# Computed band gaps across crystals that contain zirconium

For 11 crystals that contain zirconium, the band gaps were calculated with HSE06 using the unnamed code. The results are given below. Structural relaxation preceded these calculations and was carried out with PBE. No calculation is involved in the mean atomic mass, which is determined by the formula.

| crystal | structure | mean atomic mass (u) | band gap (eV) |
|---|---|---|---|
| Ca2ZrTiO6 | I4/m | 31.52 | 4.4 |
| ZrSiGe2O8 | Pmmm | 32.71 | 2.9 |
| ZrTi3VN5 | I4mm | 35.58 | 0.0 |
| ZrTi3NbN5 | I4mm | 39.78 | 0.0 |
| Sr2ZrTiO6 | Amm2 | 41.03 | 4.4 |
| ZrHfTi2O8 | P2 | 41.12 | 4.4 |
| ZrTi6MoS16 | Immm | 41.14 | 0.0 |
| SrZrO3 | cubic perovskite | 45.37 | 4.8 |
| BaSrZr2O6 | Amm2 | 50.34 | 4.7 |
| SrZr2PbO6 | P4mm | 57.33 | 4.3 |
| ZrAg2PbTe4 | Cmm2 | 128.07 | 1.5 |

Although ZrHfTi2O8 and ZrTi6MoS16 differ little in mean atomic mass, with 41.12 u and 41.14 u, the band gap is 4.4 eV for ZrHfTi2O8 and 0.0 eV for ZrTi6MoS16. No consistent relation between the mean atomic mass and the band gap is apparent here. Averaged over the 7 crystals that contain oxygen, the band gap is 4.3 eV, against 0.4 eV for the rest.